Each row gives one of 9 films that contain iron, with the surface energy and mean nearest-neighbour distance calculated with MACE-MPA-0 in MACE.

```
crystal          crystal structure    film  surface energy (J/m²)  mean nearest-neighbour distance (Å)
HfFe2W(110)                 P4/mmm   8.5 Å                  2.146                                 2.53
Fe2Ni3(100)                   C2/m   7.2 Å                  2.522                                 2.44
Fe2CoNiB2(110)                Fmm2   3.6 Å                  2.488                                 2.00
Fe2Si(10-10)                 P-3m1  13.5 Å                  2.266                                 2.37
FeCo2Ni4(11-20)               R-3m   3.7 Å                  2.365                                 2.37
MnFe2Si(110)               Heusler   7.7 Å                  2.192                                 2.39
FeNi(101)                   P4/mmm  12.3 Å                  2.266                                 2.48
SrFe2As2(101)               I4/mmm   7.5 Å                  0.995                                 2.52
FeNi2Pd(100)                I4/mmm   7.3 Å                  2.059                                 2.51
```

The mean nearest-neighbour distance mostly falls as the surface energy rises across the table. Fe2Ni3(100) has a higher surface energy than Fe2Si(10-10) (2.522 J/m² against 2.266 J/m²). Its mean nearest-neighbour distance, at 2.44 Å, is nevertheless larger than the 2.37 Å of Fe2Si(10-10). The mean nearest-neighbour distance ranges from 2.00 Å for Fe2CoNiB2(110) to 2.53 Å for HfFe2W(110).